Computed values of Young's modulus, Poisson's ratio, transverse speed of sound and elastic constant C13 for crystals of space group P-3m1 that contain oxygen

This table presents the Young's modulus, Poisson's ratio, transverse speed of sound and elastic constant C13 of 11 crystals of space group P-3m1 that contain oxygen. The values were computed with PET-OMAD-S using UPET.

```json
[
  {"crystal": "K2W3O9", "Young's modulus (GPa)": 318.69, "Poisson's ratio": 0.256, "transverse speed of sound (km/s)": 4.16, "C13 (GPa)": 157.82},
  {"crystal": "ReW2O9", "Young's modulus (GPa)": 317.46, "Poisson's ratio": 0.277, "transverse speed of sound (km/s)": 4.18, "C13 (GPa)": 193.72},
  {"crystal": "W2MoO9", "Young's modulus (GPa)": 307.03, "Poisson's ratio": 0.274, "transverse speed of sound (km/s)": 4.44, "C13 (GPa)": 183.71},
  {"crystal": "W2TeO9", "Young's modulus (GPa)": 306.77, "Poisson's ratio": 0.264, "transverse speed of sound (km/s)": 4.38, "C13 (GPa)": 173.80},
  {"crystal": "CrW2O9", "Young's modulus (GPa)": 269.63, "Poisson's ratio": 0.299, "transverse speed of sound (km/s)": 4.16, "C13 (GPa)": 177.63},
  {"crystal": "Ti3Mo3C2O4", "Young's modulus (GPa)": 265.80, "Poisson's ratio": 0.328, "transverse speed of sound (km/s)": 3.74, "C13 (GPa)": 217.82},
  {"crystal": "Ag2W3O9", "Young's modulus (GPa)": 250.97, "Poisson's ratio": 0.322, "transverse speed of sound (km/s)": 3.30, "C13 (GPa)": 198.41},
  {"crystal": "Sr2CaO3", "Young's modulus (GPa)": 149.43, "Poisson's ratio": 0.239, "transverse speed of sound (km/s)": 3.60, "C13 (GPa)": 57.02},
  {"crystal": "Y2O3", "Young's modulus (GPa)": 131.01, "Poisson's ratio": 0.352, "transverse speed of sound (km/s)": 2.92, "C13 (GPa)": 98.82},
  {"crystal": "La2SO2", "Young's modulus (GPa)": 108.92, "Poisson's ratio": 0.307, "transverse speed of sound (km/s)": 2.68, "C13 (GPa)": 58.13},
  {"crystal": "Bi2SO2", "Young's modulus (GPa)": 108.26, "Poisson's ratio": 0.324, "transverse speed of sound (km/s)": 2.15, "C13 (GPa)": 79.45}
]
```

As a rule, those crystals whose Young's modulus is higher also have a transverse speed of sound that is higher. Not every crystal fits. K2W3O9 has a higher Young's modulus than W2TeO9 (318.69 GPa against 306.77 GPa), but a lower transverse speed of sound (4.16 km/s against 4.38 km/s). For the 6 crystals that contain tungsten, the transverse speed of sound averages 4.10 km/s. The other crystals have a mean value of 3.02 km/s.